Here are 15 crystals that contain gallium, each with its mean nearest-neighbour distance, shear modulus, density and effective hole mass as calculated by PBE+D3(BJ). The calculations were run in the unnamed code.

| crystal | mean nearest-neighbour distance (Å) | shear modulus (GPa) | density (g/cm³) | hole mass (mₑ) |
|---|---|---|---|---|
| Al2GaIn3Se6 (Cm) | 2.56 | 17 | 5.478 | 0.309 |
| GaIn2Se3 (P1) | 2.53 | 16 | 5.372 | 0.138 |
| GaInTeSe (Cm) | 2.60 | 12 | 5.346 | 0.151 |
| YGaN2 (P-4m2) | 2.07 | 33 | 5.300 | 1.449 |
| Al2GaIn9Te3Se9 (P31m) | 2.66 | 14 | 5.220 | 0.164 |
| Ga3InSe4 (P3m1) | 2.51 | 18 | 5.168 | 0.189 |
| Ga3InSe4 (P2_1/m) | 2.49 | 17 | 5.163 | 0.191 |
| AlGaIn2TeSe3 (Cm) | 2.59 | 17 | 5.085 | 0.210 |
| GaIn3S4 (Pm) | 2.46 | 18 | 4.515 | 0.278 |
| Al3Ga5Se8 (P3m1) | 2.46 | 19 | 4.501 | 0.313 |
| Ga3SeS2 (C2/m) | 2.37 | 20 | 4.313 | 0.327 |
| Al3GaTe2Se2 (P3m1) | 2.53 | 17 | 4.277 | 0.307 |
| Al3GaTeSe3 (Cm) | 2.49 | 17 | 4.118 | 0.360 |
| GaS (P6_3mc) | 2.34 | 22 | 3.928 | 0.404 |
| GaS (R-3m) | 2.34 | 21 | 3.915 | 0.390 |

The effective hole mass ranges from 0.138 mₑ for GaIn2Se3 up to 1.449 mₑ for YGaN2. The shear modulus and the effective hole mass are broadly linked, in that crystals with a higher shear modulus mostly show a larger effective hole mass. Compare Ga3InSe4 (P3m1) and Al2GaIn3Se6: the shear modulus is higher for Ga3InSe4 (P3m1) (18 GPa, against 17 GPa), while the effective hole mass is smaller (0.189 mₑ, against 0.309 mₑ). If we separate the 11 crystals that contain selenium from the rest, the mean effective hole mass comes to 0.242 mₑ for that group and 0.630 mₑ for the others.